For 13 crystals of three elements, volume per atom and density were calculated with SevenNet-l3i5 in SevenNet and are tabulated below.

| crystal | structure | volume per atom (Å³) | density (g/cm³) |
|---|---|---|---|
| LaAlO3 | Imma | 11.1 | 6.4 |
| NaTi2O4 | Imm2 | 12.4 | 3.5 |
| LiNbO3 | R3m | 13.0 | 3.8 |
| Sr3Ir2O7 | Ccce | 13.7 | 7.7 |
| W2Si3Ge | Amm2 | 14.1 | 10.3 |
| V6AlSn | Pm-3 | 14.7 | 6.4 |
| Ga4SbN3 | Amm2 | 16.5 | 5.6 |
| ZrAlGa2 | Heusler | 18.1 | 5.9 |
| ZrHf3S8 | Cmmm | 20.1 | 6.1 |
| SrAl2Ga2 | C2/m | 22.1 | 4.2 |
| BaCuP | P6_3/mmc | 23.8 | 5.4 |
| AlGa3Sb4 | Amm2 | 29.7 | 5.1 |
| Pb2TeSe | R-3m | 32.7 | 7.9 |

The density spans from 3.5 g/cm³ for NaTi2O4 to 10.3 g/cm³ for W2Si3Ge. Across these crystals, the volume per atom says little about the density. Density is the mean atomic mass divided by the volume per atom. With the mass in u and the volume in Å³, multiplying by 1.6605 gives g/cm³.